## The minimum optical phonon frequency, density and maximum zone-centre phonon frequency without LO shift of crystals of space group R-3m that contain arsenic

The table lists the minimum optical phonon frequency, density and maximum zone-centre phonon frequency without LO shift of 11 crystals of space group R-3m that contain arsenic, all calculated with PBEsol in VASP.

| crystal | min. optical phonon at Γ (cm⁻¹) | density (g/cm³) | max. phonon at Γ, no LO shift (cm⁻¹) |
|---|---|---|---|
| K4ZnAs2 | 37 | 2.473 | 324.0 |
| K4CdAs2 | 37 | 2.647 | 257.0 |
| NaAs3 | -84 | 3.109 | 342.1 |
| K4HgAs2 | 37 | 3.223 | 229.2 |
| Sr2AsBr | 67 | 4.274 | 157.5 |
| Sr2AsI | 59 | 4.500 | 151.9 |
| Sc2AsO | 178 | 4.995 | 346.8 |
| Rb3Ag3As2 | 48 | 5.215 | 237.6 |
| GaAs | 50 | 5.217 | 272.8 |
| Ga2AsP | 101 | 5.801 | 210.3 |
| In2AsP | 98 | 6.489 | 209.4 |

In2AsP has the highest density in the table, 6.489 g/cm³, and K4ZnAs2 the lowest, 2.473 g/cm³. A higher density usually goes with a higher minimum optical phonon frequency, although the trend is not strict. One exception involves Rb3Ag3As2 and Sr2AsBr. Although Rb3Ag3As2 has the higher density, with 5.215 g/cm³ against 4.274 g/cm³, its minimum optical phonon frequency of 48 cm⁻¹ is lower than that of Sr2AsBr, 67 cm⁻¹.

The table lists imaginary phonon frequencies as negative numbers. Any negative entry therefore marks a structure that is not stable in the form given.